Arsenic-doped crystals that contain silicon: density of states near the Fermi level and substitution energy

VASP 6.6.1 was used with PBEsol to calculate the density of states near the Fermi level and substitution energy of the 8 arsenic-doped crystals that contain silicon tabulated below.

```
crystal	crystal structure	defect	DOS within 0.4 eV of the Fermi level (states/eV per atom)	substitution energy (eV)
HfTi3Si8	Amm2	As-doped, cell of 36 atoms	0.33	0.674
ZrTi3Si8	Amm2	As-doped, cell of 36 atoms	0.33	0.417
CoSi2	fluorite	As-doped, cell of 24 atoms	0.32	0.796
TiPt6Si2	P-6	As-doped, cell of 27 atoms	0.28	1.418
SrSi2	CdI2 type	As-doped, cell of 27 atoms	0.27	0.013
NiPtSi	P-62m	As-doped, cell of 27 atoms	0.24	1.192
CoNi3Si8	I4/mmm	As-doped, cell of 24 atoms	0.23	1.088
Si5Sn3	P1	As-doped, cell of 32 atoms	0.21	0.272
```

The highest substitution energy in the table belongs to As-doped TiPt6Si2 (1.418 eV), and the lowest to As-doped SrSi2 (0.013 eV). Sorting by substitution energy does not bring the values of density of states near the Fermi level into any recognisable order. The defects are treated as neutral. Atoms added or removed are taken from or returned to the pure elements.